**Results for films with (100) faces: ionisation energy, electron affinity and minimum direct gap**

The table below lists the ionisation energy, electron affinity and minimum direct gap of 6 films with (100) faces, all calculated with rSCAN in VASP. The structures themselves come from an earlier relaxation with PBE, not from the method used for the properties.

```
crystal          crystal structure    film  ionisation energy (eV)  electron affinity (eV)  minimum direct gap (eV)
Na5SrCaP3(100)               I-4m2   9.9 Å                    2.47                    2.23                     0.46
HfTiO4(100)                  I-4m2   7.8 Å                    7.25                    3.93                     3.62
MgHg2Te2Se(100)              I-4m2   6.9 Å                    5.47                    4.43                     1.03
Si2SnC3(100)                  Imm2   9.7 Å                    5.34                    4.85                     0.83
Al2InAs2P(100)                Imm2   6.1 Å                    5.59                    4.91                     0.93
SiGeO4(100)                   Cmmm  12.3 Å                    8.52                    5.34                     3.18
```

Of all the crystals in the table, HfTiO4(100) has the largest minimum direct gap, at 3.62 eV, and Na5SrCaP3(100) the smallest minimum direct gap, at 0.46 eV. Crystals with a larger minimum direct gap tend to have a higher ionisation energy as well, although the trend is not strict. HfTiO4(100) and SiGeO4(100) are an example that does not fit. Although the minimum direct gap of HfTiO4(100) is larger (3.62 eV, versus 3.18 eV for SiGeO4(100)), its ionisation energy is lower (7.25 eV, versus 8.52 eV).